### Calculated density of states near the Fermi level and net spin moment per atom across crystals that contain iron

Below are calculated density of states near the Fermi level and net spin moment per atom for 12 crystals that contain iron. The calculations used LDA and ran in SIESTA 5.4.2. The crystal structures were relaxed beforehand with a different method, PBEsol. No calculation went into the mean atomic mass. The formula determines it.

| crystal | DOS within 0.2 eV of the Fermi level (states/eV per atom) | mean atomic mass (u) | net moment per atom (μB) |
|---|---|---|---|
| FePtB (Ima2) | 0.77 | 87.2 | 0.76 |
| MnFe4 (Fmmm) | 1.08 | 55.7 | 1.82 |
| MnFeNi4Pd2 (P4/mmm) | 0.76 | 69.8 | 1.19 |
| Fe3CoNi3 (Cm) | 1.09 | 57.5 | 1.54 |
| FeCo (I4_1/amd) | 1.56 | 57.4 | 1.84 |
| SrHfFe2O6 (R32) | 0.41 | 47.4 | 0.59 |
| Fe4Co (Fmmm) | 1.10 | 56.5 | 2.14 |
| Fe2CoPd (Cmcm) | 0.74 | 69.3 | 1.82 |
| FePt (P4/mmm) | 0.66 | 125.5 | 1.60 |
| FePtB2 (Amm2) | 0.52 | 68.1 | 0.26 |
| Fe4Co2NiPd (P4mm) | 1.00 | 63.3 | 1.90 |
| MnFe2 (Fmmm) | 1.21 | 55.5 | 1.61 |

Sort the crystals by net spin moment per atom, and the density of states near the Fermi level mostly climbs along with it. Fe4Co2NiPd and MnFe2 go against the trend. The net spin moment per atom is 1.90 μB for Fe4Co2NiPd and 1.61 μB for MnFe2. But the density of states near the Fermi level is 1.00 states/eV per atom for Fe4Co2NiPd and 1.21 states/eV per atom for MnFe2, so it is lower for Fe4Co2NiPd.